# Crystals of space group Pm compared by band gap and effective hole mass

Using GPAW at the LDA level, we computed the band gap and effective hole mass of 8 crystals of space group Pm. The table collects these results. The crystal structures had been relaxed with rev-vdW-DF2 before these calculations. The mean atomic mass in the table is not a result of the calculations. It follows from the formula alone.

```
crystal      band gap (eV)  mean atomic mass (u)  hole mass (mₑ)
Ge4Te3S                0.3                 88.17            0.12
Ge7SnTe3Se5            0.3                 87.80            0.31
Ge4TeSe3               0.4                 81.88            0.36
Ge5Sn3Se5S3            0.6                 75.64            0.36
WMo3Te6SeS             0.7                112.36            1.86
WMo3Te2S6              0.7                 76.60            0.96
Ge4SeS3                0.9                 58.21            0.46
WSiSb2O8               1.8                 48.62            1.48
```

If we take only the 5 crystals that contain tellurium, we find a mean band gap of 0.5 eV, compared with 1.1 eV for all others. Compare the effective hole mass with the band gap: where one is larger, the other is usually larger too. A counterexample is found in WMo3Te6SeS and Ge4SeS3: 1.86 mₑ against 0.46 mₑ in effective hole mass, so WMo3Te6SeS has the larger effective hole mass, but 0.7 eV against 0.9 eV in band gap, so its band gap is smaller.